The table lists the calculated outward shift of the neighbours and maximum shift of a host atom of 19 point defects in crystals that contain bismuth, obtained at the rVV10 level with the unnamed plane-wave code.

| crystal | crystal structure | defect | mean outward shift of neighbours (Å) | max. shift of a host atom (Å) |
|---|---|---|---|---|
| In2Bi2As3Br3 | – | Br vacancy (site 1 of 3), sheet, cell of 19 atoms | −0.133 | 0.996 |
| Pb2Bi2Te5 | P-3m1 | Te vacancy (next to 6 Bi), cell of 35 atoms | −0.172 | 0.559 |
| BiCl | C2/m | Cl vacancy (site 2 of 2), cell of 23 atoms | −0.173 | 0.446 |
| Ge2BiSbTe5 | R3m | Ge vacancy (site 2 of 2), cell of 35 atoms | 0.031 | 0.367 |
| GaGe3BiTe6 | Cm | Te vacancy (site 1 of 6), cell of 32 atoms | 0.296 | 0.316 |
| GeBiSbS4 | R3m | Ge-on-Bi antisite, cell of 28 atoms | −0.038 | 0.311 |
| GeBiSbTe4 | R3m | Sb vacancy, cell of 27 atoms | −0.033 | 0.290 |
| SnBiSbTe4 | R-3m | Bi vacancy, cell of 41 atoms | −0.063 | 0.264 |
| MnBi2Te2Se2 | Cm | Se vacancy (next to 3 Bi), cell of 27 atoms | −0.139 | 0.247 |
| Bi2Sb2Te5S | Cm | Te vacancy (site 1 of 5), cell of 29 atoms | −0.224 | 0.237 |
| GeBi2Sb2S7 | P3m1 | Ge-on-S antisite (site 7 of 7), cell of 36 atoms | −0.077 | 0.233 |
| GeBi3SbTe7 | P3m1 | Te vacancy (site 7 of 7), cell of 35 atoms | −0.213 | 0.221 |
| Bi4Te3Se3 | R3m | Te vacancy (site 1 of 3), cell of 29 atoms | −0.183 | 0.211 |
| Ge3Bi2Te6 | R3m | Ge vacancy (site 2 of 3), cell of 32 atoms | −0.049 | 0.199 |
| GeBi2Te4 | R3m | Te vacancy (next to 3 Bi and 3 Ge), cell of 27 atoms | −0.086 | 0.190 |
| GeBiSb3Se7 | P3m1 | Se-on-Sb antisite (site 3 of 3), cell of 36 atoms | 0.097 | 0.177 |
| GeBi3SbSe7 | P3m1 | Sb-on-Se antisite (site 5 of 7), cell of 36 atoms | 0.024 | 0.081 |
| GeBiSb3Te7 | P3m1 | Bi-on-Te antisite (site 6 of 7), cell of 36 atoms | −0.028 | 0.058 |
| BiBrO | P4/nmm | Br vacancy, cell of 23 atoms | −0.009 | 0.051 |

The largest outward shift of the neighbours belonged to the Te vacancy in GaGe3BiTe6 (0.296 Å), the smallest to the Te vacancy in Bi2Sb2Te5S (−0.224 Å). In this table, the outward shift of the neighbours and the maximum shift of a host atom showed no clear relation to each other. The 11 crystals that contain germanium had a mean outward shift of the neighbours of −0.007 Å, the rest one of −0.137 Å.